**Crystals that contain sulfur compared by effective hole mass, minimum direct gap and density**

Here are 18 crystals that contain sulfur with their effective hole mass, minimum direct gap and density. The values come from r2SCAN+rVV10 calculations run in VASP.

| crystal | hole mass (mₑ) | minimum direct gap (eV) | density (g/cm³) |
|---|---|---|---|
| HfS3 (P2_1/m) | 0.68 | 1.498 | 5.609 |
| Sn2SeS (Pmc2_1) | 0.54 | 1.204 | 5.565 |
| SiS2 (Ibam) | 1.53 | 3.446 | 2.110 |
| WS2 (P6_3/mmc) | 0.65 | 1.909 | 7.598 |
| PtSnSe2S2 (C2/m) | 0.41 | 1.172 | 6.341 |
| Mo4TeS7 (R3m) | 0.89 | 1.636 | 5.297 |
| Ge2SeS (Pmn2_1) | 0.35 | 1.240 | 4.749 |
| Cd3Bi2S2Cl8 (C2/m) | 1.77 | 3.071 | 4.711 |
| HfPdS4 (P2/m) | 0.58 | 0.740 | 5.602 |
| CaAg2S2 (P-3m1) | 0.48 | 1.241 | 5.200 |
| SnS (Pnma) | 0.38 | 1.277 | 5.076 |
| GaInS2 (P-3m1) | 0.40 | 1.499 | 4.320 |
| Sb4Te3S3 (Cm) | 0.35 | 0.806 | 5.535 |
| GeSnTeS (R3m) | 0.13 | 0.458 | 5.573 |
| WMo3S8 (Pmm2) | 0.73 | 1.668 | 5.569 |
| LuHS (P4/nmm) | 0.72 | 0.662 | 8.079 |
| Sn4Te2SeS (Pm) | 0.19 | 0.485 | 5.967 |
| W3MoS8 (Imm2) | 0.69 | 1.727 | 6.925 |

At the top end for minimum direct gap is SiS2 with 3.446 eV. At the bottom is GeSnTeS with 0.458 eV. Crystals with a larger minimum direct gap mostly have a larger effective hole mass as well, though not in every case. GaInS2 doesn't fit that tendency. Its minimum direct gap is larger than that of LuHS (1.499 eV against 0.662 eV), yet its effective hole mass is smaller (0.40 mₑ against 0.72 mₑ). The 4 crystals that contain tellurium have a mean minimum direct gap of 0.846 eV. The rest come to 1.597 eV.